The table below lists the minimum optical phonon frequency and formation energy of 13 crystals that contain phosphorus. I calculate all values with SevenNet-l3i5 in SevenNet 0.13.0.

| crystal | structure | min. optical phonon at Γ (cm⁻¹) | formation energy (eV/atom) |
|---|---|---|---|
| Lu2TaPO8 | Cm | -414 | -2.85 |
| B3AsPN | P3m1 | -378 | -0.08 |
| Ca4TaPS8 | C2/m | -333 | -1.26 |
| K4HgP2 | R-3m | 49 | -0.41 |
| K4ZnP2 | R-3m | 53 | -0.44 |
| K4CdP2 | R-3m | 55 | -0.39 |
| CdGeP2 | I-42d | 62 | -0.11 |
| Al6Sb3As2P | P31m | 70 | -0.31 |
| ScAlP2 | P4/mmm | 77 | -0.84 |
| AlInSbP | Pmm2 | 77 | -0.26 |
| AlInAsP | R3m | 78 | -0.37 |
| Ta2CrWP4 | P3m1 | 83 | -0.71 |
| Zr3P4 | I-43d | 87 | -1.06 |

In this table, the minimum optical phonon frequency does not follow the formation energy in any clear way. Of the crystals in the table, 3 contain tantalum. Their mean minimum optical phonon frequency is -221 cm⁻¹, against 23 cm⁻¹ for the others. With one element going down a group (K4ZnP2 53 cm⁻¹, K4CdP2 55 cm⁻¹, K4HgP2 49 cm⁻¹), the minimum optical phonon frequency changes direction along the way. Lu2TaPO8 has the lowest minimum optical phonon frequency, -414 cm⁻¹, and Zr3P4 the highest, 87 cm⁻¹.

The negative values in the table mark imaginary frequencies, and an imaginary frequency shows that the structure isn't stable in this form.